Computed values for elemental crystals: density and volume per atom

The table below gives the density and volume per atom of 13 elemental crystals, calculated with PBEsol+D3(BJ) in VASP 6.6.1.

| crystal | density (g/cm³) | volume per atom (Å³) |
|---|---|---|
| Os (hcp) | 23.11 | 13.67 |
| Re (hcp) | 21.64 | 14.29 |
| Hf (bcc) | 14.49 | 20.46 |
| Mo (bcc) | 10.66 | 14.94 |
| Ni (bcc) | 9.61 | 10.14 |
| Sb (fcc) | 8.14 | 24.83 |
| Sn (Immm) | 7.87 | 25.06 |
| Lu (diamond) | 6.69 | 43.43 |
| I (Immm) | 6.14 | 34.34 |
| P (Pm-3m) | 3.75 | 13.70 |
| Al (Immm) | 2.88 | 15.58 |
| Al (P6_3/mmc) | 2.87 | 15.62 |
| C (Fmmm) | 2.31 | 8.65 |

The density ranges from 2.31 g/cm³ for C to 23.11 g/cm³ for Os. Within this set of crystals, the volume per atom cannot be read off from the density. For each crystal the density follows from the mean atomic mass and the volume per atom: the former in u divided by the latter in Å³, times 1.6605, gives g/cm³.